## Energy above the bulk, effective hole mass and effective electron mass across sheets that contain antimony

Below are 13 sheets that contain antimony. For each, energy above the bulk, effective hole mass and effective electron mass were computed with r2SCAN+D3(BJ) in VASP 6.6.1.

| crystal | form | energy above the bulk (J/m²) | hole mass (mₑ) | electron mass (mₑ) |
|---|---|---|---|---|
| Ge3Sb2O9 | 2 layers | 0.70 | 1.959 | 1.87 |
| SbPO4 | single layer | 0.52 | 1.346 | 2.20 |
| BiSb5Te7Se2 | 2 layers | 0.30 | 1.089 | 0.12 |
| AgSbP2Se6 | 2 layers | 0.29 | 1.024 | 0.52 |
| InSbS | 2 layers | 0.31 | 0.959 | 0.22 |
| BiSb3Te2Se4 | single layer | 0.32 | 0.720 | 0.12 |
| Sb4Te4SeS | 2 layers | 0.38 | 0.692 | 0.13 |
| BiSb3Te5Se | 2 layers | 0.33 | 0.658 | 0.12 |
| BiSb3Te4Se2 | 2 layers | 0.32 | 0.498 | 0.10 |
| BiSbTeSe2 | single layer | 0.33 | 0.485 | 0.11 |
| Bi3SbTe6 | 3 layers | 0.31 | 0.453 | 0.11 |
| Bi3SbTe3Se3 | 2 layers | 0.32 | 0.399 | 0.11 |
| BiSbTe3 | 2 layers | 0.32 | 0.289 | 0.10 |

In this table the energy above the bulk neither rises nor falls with the effective electron mass in any clear way. The crystals that contain tellurium, 9 of them, have a mean energy above the bulk of 0.33 J/m². For those that do not, it is 0.45 J/m².